## Minimum direct gap and effective electron mass of crystals of four elements

Collected here are 12 crystals of four elements together with their minimum direct gap and effective electron mass, as calculated in VASP with PBE. Unlike the other columns, the mean atomic mass is not calculated but taken from the chemical formula.

\begin{tabular}{lrrrr}
\hline
crystal & structure & minimum direct gap (eV) & mean atomic mass (u) & electron mass (mₑ) \\
\hline
Cs2SrZnBr6 & I4/m & 2.80 & 90 & 0.347 \\
ZrPt2SnS8 & C2/m & 0.88 & 71 & 0.393 \\
SrCdAg4O4 & C2 & 0.65 & 70 & 0.493 \\
KSn2BiO6 & Amm2 & 1.76 & 58 & 0.313 \\
BaSrZr2O6 & I-42m & 3.49 & 50 & 0.685 \\
Al2In3BN6 & P31m & 0.78 & 41 & 0.138 \\
NaYZr2O6 & Fm-3m & 2.47 & 39 & 0.525 \\
Na2BiPO6 & R-3 & 0.47 & 38 & 2.411 \\
K2CaZrO4 & F-43m & 1.55 & 34 & 0.534 \\
Sc2AlGa3N6 & Cm & 1.90 & 34 & 0.222 \\
LiAgSO4 & P6\_3 & 2.80 & 30 & 0.619 \\
LaAl2BO6 & R32 & 3.08 & 30 & 0.445 \\
\hline
\end{tabular}

Sorting the crystals by minimum direct gap leaves their mean atomic mass without any recognisable pattern. Of the crystals in the table, BaSrZr2O6 has the largest minimum direct gap, at 3.49 eV, while Na2BiPO6 has the smallest, at 0.47 eV.